Maximum atomic spin moment and density of states near the Fermi level computed for bismuth-doped crystals

We calculated the maximum atomic spin moment and density of states near the Fermi level of 6 bismuth-doped crystals with r2SCAN, using VASP. The results are listed below. Structure relaxation was done separately, with PBEsol, before these runs.

```
crystal     crystal structure                      defect  max. spin moment of an atom (μB)  DOS within 0.4 eV of the Fermi level (states/eV per atom)
Al2NiO4                spinel  Bi-doped, cell of 28 atoms                             1.504                                                       0.17
Cr2CuSe4               spinel  Bi-doped, cell of 28 atoms                             3.095                                                       0.26
Cr4InCuSe8              F-43m  Bi-doped, cell of 28 atoms                             3.145                                                       0.15
FeNi3              Cu3Au type  Bi-doped, cell of 32 atoms                             3.162                                                       0.73
SrFeO2                 P4/mmm  Bi-doped, cell of 32 atoms                             3.534                                                       0.24
MnCuSb                  I-4m2  Bi-doped, cell of 24 atoms                             4.170                                                       0.19
```

The density of states near the Fermi level ranges from 0.15 states/eV per atom for Bi-doped Cr4InCuSe8 to 0.73 states/eV per atom for Bi-doped FeNi3. The density of states near the Fermi level does not follow the maximum atomic spin moment in any clear way here. The maximum atomic spin moment hardly separates Bi-doped Cr4InCuSe8 (3.145 μB) from Bi-doped FeNi3 (3.162 μB). Their densities of states near the Fermi level, 0.15 states/eV per atom and 0.73 states/eV per atom, are clearly apart.